Mean nearest-neighbour distance and density: values for crystals of three elements

The following entries cover 7 crystals of three elements. Their mean nearest-neighbour distance and density are calculated values, obtained with SevenNet-l3i5+D3(BJ) in SevenNet. Unlike the other columns, the mean atomic mass comes from the formula rather than from the calculations.

| crystal | structure | mean atomic mass (u) | mean nearest-neighbour distance (Å) | density (g/cm³) |
|---|---|---|---|---|
| KYS2 | R-3m | 48 | 2.851 | 3.16 |
| Mo4Se3S5 | Pm | 65 | 2.437 | 5.88 |
| Y2TeO2 | I4/mmm | 67 | 2.478 | 5.92 |
| GaInO3 | Cmc2_1 | 47 | 1.927 | 6.03 |
| In4Se3S | R3m | 91 | 2.627 | 5.23 |
| Ag4SO | P-43m | 80 | 2.127 | 6.12 |
| ZnHgS2 | P3m1 | 83 | 2.395 | 6.06 |

Of the crystals listed, Ag4SO has the highest density, at 6.12 g/cm³, and KYS2 the lowest, at 3.16 g/cm³. On the whole, the density is lower where the mean nearest-neighbour distance is larger.

One exception is Y2TeO2: its mean nearest-neighbour distance of 2.478 Å is larger than the 2.437 Å of Mo4Se3S5, but its density, 5.92 g/cm³, is higher than that of Mo4Se3S5, 5.88 g/cm³. The 3 crystals that contain oxygen have a mean density of 6.02 g/cm³, against 5.08 g/cm³ for the others.